### Table of band gap, volume per atom and lattice parameter c: crystals with the rutile structure

Below are the band gap, volume per atom and lattice parameter c of 9 crystals with the rutile structure, as calculated using PW91 in SIESTA.

```
crystal	band gap (eV)	volume per atom (Å³)	c (Å)
WO2	0.000	11.299	2.709
SiO2	4.822	8.103	2.710
MnO2	0.000	9.506	2.888
TiO2	1.787	10.646	2.971
OsO2	0.000	10.904	3.214
HfO2	3.790	12.741	3.236
MnF2	1.474	13.281	3.362
CaF2	6.804	16.152	3.603
MgCl2	4.343	22.891	3.781
```

Crystals whose lattice parameter c is larger mostly show a larger volume per atom as well. This does not hold for every pair. MnO2 has the larger lattice parameter c (2.888 Å against 2.709 Å for WO2), yet its volume per atom is smaller: 9.506 Å³ against 11.299 Å³.